Calculations with MEAM in LAMMPS 22 Jul 2025 supply the mean nearest-neighbour distance and surface energy of 11 films with (100) faces, and the table collects the results.

| crystal | crystal structure | film | mean nearest-neighbour distance (Å) | surface energy (J/m²) |
|---|---|---|---|---|
| CoNi2(100) | C2/m | 12.0 Å | 2.4688 | 1.70 |
| Ni5Pt(100) | Cmmm | 7.2 Å | 2.4866 | 1.93 |
| CoCu4(100) | C2/m | 3.6 Å | 2.4874 | 1.45 |
| Ni3Pt(100) | C2/m | 8.5 Å | 2.5011 | 1.61 |
| Ni3Pd(100) | Pmmn | 6.3 Å | 2.5351 | 1.49 |
| CuPt(100) | C2/m | 10.6 Å | 2.5517 | 1.89 |
| FePd3(100) | Pmmn | 4.4 Å | 2.6665 | 1.68 |
| VPt3(100) | I4/mmm | 5.8 Å | 2.6665 | 2.59 |
| Li4Mg(100) | C2/m | 6.8 Å | 2.7811 | 0.42 |
| TiPt(100) | Pmma | 4.6 Å | 2.8229 | 2.75 |
| CaMg(100) | Cmmm | 3.9 Å | 3.3027 | 0.56 |

CaMg(100) stands out with a mean nearest-neighbour distance of 3.3027 Å, the largest in the table, while the mean nearest-neighbour distance of CoNi2(100), at 2.4688 Å, is the smallest. Knowing the mean nearest-neighbour distance of a crystal in this table tells us little about its surface energy, since the two are not related in any evident way.